Below, 6 point defects in crystals that contain tin are compared by their gap between filled and empty levels, distance to the site's neighbours and change in volume per atom. Every entry is a calculated result, obtained with rVV10 in the unnamed code.

| crystal | crystal structure | defect | gap between filled and empty levels (eV) | mean distance to neighbours (Å) | change in volume (%) |
|---|---|---|---|---|---|
| Zr2Sn2SeS7 | P3m1 | 3.57% Br | 0.000 | 2.8471 | 0.5 |
| SnSe2 | CdI2 type | Lu-doped, cell of 27 atoms | 0.000 | 2.8280 | -0.3 |
| GeSnS3 | P2_1/c | Bi-doped, cell of 40 atoms | 0.217 | 2.7584 | 2.1 |
| SnS2 | P6_3mc | Hf-doped, cell of 24 atoms | 0.393 | 2.5977 | 0.0 |
| Mg3Sn5O8 | P4mm | Ge-doped, cell of 32 atoms | 1.393 | 2.1363 | -0.9 |
| Mg2ZnSn5O8 | Pmm2 | Li-doped, cell of 32 atoms | 0.000 | 2.0505 | -1.6 |

The change in volume per atom and the distance to the site's neighbours tend to increase together. The tendency does not hold for Bi-doped GeSnS3 and Zr2Sn2SeS7 with 3.57% Br: Bi-doped GeSnS3 has the larger change in volume per atom, 2.1 % against 0.5 %, but a smaller distance to the site's neighbours, 2.7584 Å against 2.8471 Å. A mean change in volume per atom of 0.9 % is found for the 3 crystals that contain sulfur. The rest of the table gives a mean of -0.9 %.